# Distance to the site's neighbours and change in volume per atom for a set of iron-doped crystals

The table below lists the distance to the site's neighbours and change in volume per atom of 8 iron-doped crystals. I calculated all values with SevenNet-l3i5 in SevenNet.

```
crystal,crystal structure,defect,mean distance to neighbours (Å),change in volume (%)
TiMoN2,P6_3/mmc,"Fe-doped, cell of 32 atoms",2.10,-1.543
CdS,wurtzite,"Fe-doped, cell of 36 atoms",2.37,-1.688
MnNi3,Cu3Au type,"Fe-doped, cell of 32 atoms",2.52,-0.488
Sc3AlN,Pm-3m,"Fe-doped, cell of 35 atoms",3.07,-1.389
Ni,fcc,"Fe-doped, cell of 27 atoms",2.48,0.076
AlNi,R-3m,"Fe-doped, +1.6% biaxial strain in the (0001) plane, cell of 32 atoms",2.63,-0.073
Mn2AlB2,Cmmm,"Fe-doped, cell of 25 atoms",2.13,0.105
Ga5InAs6,Pmm2,"Fe-doped, cell of 24 atoms",2.33,-1.736
```

The largest change in volume per atom in the table belongs to Fe-doped Mn2AlB2 (0.105 %), the smallest to Fe-doped Ga5InAs6 (-1.736 %). I find no clear connection between distance to the site's neighbours and change in volume per atom among these crystals. The distance to the site's neighbours of Fe-doped TiMoN2 (2.10 Å) is close to that of Fe-doped Mn2AlB2 (2.13 Å). Their changes in volume per atom, -1.543 % and 0.105 %, differ clearly. I split the table into the 3 crystals that contain nickel and the remaining ones. Their mean changes in volume per atom are -0.162 % and -1.250 %.